## A table of surface energy and work function for films with (11-20) faces

For 11 films with (11-20) faces, the surface energy and work function were calculated with PBE in GPAW 26.7.0, and the results are collected below.

| crystal | crystal structure | film | surface energy (J/m²) | work function (eV) |
|---|---|---|---|---|
| TaAl(11-20) | R-3m | 4.4 Å | 1.84 | 3.85 |
| PdBi(11-20) | NiAs type | 13.0 Å | 0.73 | 4.30 |
| TaSiC2(11-20) | R3m | 9.6 Å | 1.80 | 4.00 |
| AgPt(11-20) | WC type | 5.6 Å | 1.46 | 4.76 |
| HfTaN2(11-20) | P-6m2 | 6.1 Å | 2.29 | 4.02 |
| GeC(11-20) | R-3m | 9.8 Å | 1.30 | 4.50 |
| NbMoN2(11-20) | P-6m2 | 4.4 Å | 1.80 | 4.05 |
| WSiC2(11-20) | R3m | 4.7 Å | 1.90 | 4.60 |
| MgPb3(11-20) | P-6m2 | 5.3 Å | 0.35 | 3.88 |
| Hg(11-20) | P6/mmm | 14.0 Å | 0.12 | 4.12 |
| Mg3SeO2(11-20) | P-3m1 | 9.9 Å | 0.35 | 3.96 |

Knowing the surface energy of one of these crystals tells us little about its work function. Among the crystals, 3 contain tantalum. Their surface energy averages 1.98 J/m², while that of the others averages 1.00 J/m². Among these crystals, Hg(11-20) has the lowest surface energy, 0.12 J/m², and HfTaN2(11-20) the highest, 2.29 J/m².